Computed mean nearest-neighbour distance and surface energy of films with (100) faces

The table lists mean nearest-neighbour distance and surface energy for 6 films with (100) faces. I calculated all values with PET-OMat-S+D3(BJ) in UPET 0.3.1.

| crystal | crystal structure | film | mean nearest-neighbour distance (Å) | surface energy (J/m²) |
|---|---|---|---|---|
| K2NiAs2(100) | Cmcm | 6.4 Å | 2.68 | 0.41 |
| NbAs2(100) | C2/m | 12.3 Å | 2.61 | 1.74 |
| AlIn4As5(100) | I-4m2 | 4.3 Å | 2.57 | 0.61 |
| Ga3SbAsP(100) | Imm2 | 10.1 Å | 2.45 | 0.75 |
| HfTiO4(100) | Pmma | 3.9 Å | 1.91 | 0.92 |
| MgSiN2(100) | Pna2_1 | 10.6 Å | 1.78 | 2.33 |

The mean nearest-neighbour distance and the surface energy tend to move in opposite directions here. One exception: NbAs2(100) has a larger mean nearest-neighbour distance than Ga3SbAsP(100), 2.61 Å against 2.45 Å, but its surface energy is higher, 1.74 J/m² against 0.75 J/m².